Gathered in the table are 10 crystals that contain oxygen, together with their minimum direct gap and effective electron mass as calculated with GPAW 26.7.0 using r2SCAN. Only the mean atomic mass is independent of the calculations, being determined by the formula alone.

```
crystal            structure  minimum direct gap (eV)  mean atomic mass (u)  electron mass (mₑ)
Ti2SiSnO8               Imm2                     2.09                    31               1.670
Y12SiO20                 I23                     3.47                    43               3.019
LuAgO2                  R-3m                     3.30                    79               0.521
ScInO3              P6_3/mmc                     2.98                    42               0.317
Ta3VO10                 Amm2                     2.36                    54               1.527
HfSi2GeO8                 P3                     5.31                    36               0.612
Mg2CdGe3O6                Cm                     1.74                    40               0.519
Sc2AlInO6                 R3                     4.65                    33               0.528
ZrHf2O6               I4/mmm                     4.16                    60               1.043
ScAlO3      cubic perovskite                     2.65                    24               0.648
```

At one end of the range of minimum direct gaps stands HfSi2GeO8 with 5.31 eV, at the other Mg2CdGe3O6 with 1.74 eV. The mean atomic masses do not follow the minimum direct gaps in any recognisable way across these crystals.